**Volume per atom, formation energy and density across crystals of three elements**

Here are 16 crystals of three elements. Their volume per atom, formation energy and density were calculated with rVV10 in the unnamed plane-wave code. The mean atomic mass column is taken from the formula, not calculated.

| crystal | structure | volume per atom (Å³) | formation energy (eV/atom) | density (g/cm³) | mean atomic mass (u) |
|---|---|---|---|---|---|
| Nb2SO3 | Pm | 15.186 | -2.05 | 4.8 | 44 |
| TiPbCl6 | Pmma | 26.667 | -1.33 | 3.6 | 58 |
| SnPb2I6 | P-3m1 | 42.210 | -0.96 | 5.7 | 144 |
| Pb2TeSe | Pmc2_1 | 33.504 | -0.46 | 7.7 | 155 |
| Sn3Se2S4 | P-3m1 | 24.704 | -0.42 | 4.8 | 71 |
| ZnCoS2 | P-4m2 | 19.152 | -0.37 | 4.1 | 47 |
| H8C16O3 | P2_12_12_1 | 9.810 | -0.15 | 1.6 | 9 |
| As4Te3S3 | C2/m | 26.093 | -0.04 | 5.0 | 78 |
| AlB3P4 | C2/m | 16.970 | -0.01 | 2.2 | 23 |
| AlB2P3 | Amm2 | 19.109 | 0.05 | 2.0 | 24 |
| Re4Te5S3 | P3m1 | 22.618 | 0.08 | 9.0 | 123 |
| TcBrN | P-6m2 | 14.880 | 0.38 | 7.1 | 64 |
| Si5Ge2C5 | Cm | 16.043 | 0.55 | 3.0 | 29 |
| AlBSb2 | Amm2 | 25.129 | 0.66 | 4.6 | 70 |
| GeSn2C2 | R3m | 18.556 | 0.68 | 6.0 | 67 |
| B2TeC | R3m | 13.079 | 0.78 | 5.1 | 40 |

Crystals with a larger volume per atom mostly have a higher mean atomic mass too. Compare AlB2P3 and TcBrN: the volume per atom of AlB2P3 is larger (19.109 Å³ against 14.880 Å³), while its mean atomic mass is lower (24 u against 64 u). TiPbCl6 and Re4Te5S3 also break the trend: TiPbCl6 has the larger volume per atom (26.667 Å³ against 22.618 Å³), yet its mean atomic mass is lower (58 u against 123 u). Averaged over the 3 crystals that contain lead, the volume per atom is 34.127 Å³, against 18.564 Å³ for the rest.